So what we're looking at is ionisation energy and electron affinity for 9 sheets that contain titanium, all calculated with LDA in GPAW. Just so it's clear, the relaxation of the structures was done earlier, with PBE+D3(BJ).

\begin{tabular}{lrrr}
\hline
crystal & form & ionisation energy (eV) & electron affinity (eV) \\
\hline
TiSnF8 & single layer & 10.977 & 7.07 \\
Ti2CO2 & 3 layers & 6.982 & 6.16 \\
TiSeS & 2 layers & 6.405 & 6.16 \\
Hf3TiS8 & 2 layers & 6.337 & 5.83 \\
HfTiS4 & 3 layers & 6.187 & 6.07 \\
TiSn3Se8 & 2 layers & 6.034 & 5.95 \\
TiS3 & 2 layers & 5.573 & 5.42 \\
TiRhCl6 & 2 layers & 5.505 & 5.40 \\
TiIrBr6 & single layer & 4.962 & 4.94 \\
\hline
\end{tabular}

If you sort by ionisation energy, you'll see that the electron affinity mostly goes up along with it, so a higher ionisation energy tends to come with a larger electron affinity. Not every crystal fits, though. Hf3TiS8 has an ionisation energy of 6.337 eV against 6.187 eV for HfTiS4, but its electron affinity, at 5.83 eV, is smaller than the 6.07 eV of HfTiS4.